## Table of lattice parameter b, transverse speed of sound and lattice parameter a for crystals of space group P2_1 that contain germanium

I used UPET with PET-OMat-S to calculate the lattice parameter b, transverse speed of sound and lattice parameter a of 13 crystals of space group P2_1 that contain germanium. The table collects the results.

```
crystal     b (Å)  transverse speed of sound (km/s)  a (Å)
Fe2SiGe      4.55                             3.797   4.54
CrCoGe2      4.68                             3.021   4.75
FePdSiGe     4.70                             2.600   4.75
NiRuGe2      4.80                             2.578   4.78
Re2SiGe      4.87                             2.553   4.87
Pd4Si3Ge     6.23                             2.443   5.72
CoIrSiGe     4.63                             2.256   4.64
Ir2SiGe      4.84                             2.178   4.86
Ni2SiGe      4.56                             2.110   4.65
CoPdGe2      4.82                             1.881   4.84
Pt2SiGe      4.70                             1.879   4.95
Pd4Ge2SnPb   6.37                             1.818   6.46
PdIrGe2      4.98                             1.761   4.97
```

In most pairs of crystals, the one with the larger lattice parameter b also has the larger lattice parameter a. The tendency does not hold for CoPdGe2 and Pt2SiGe. The lattice parameter b of CoPdGe2 is larger (4.82 Å against 4.70 Å), but its lattice parameter a (4.84 Å) is smaller than that of Pt2SiGe (4.95 Å).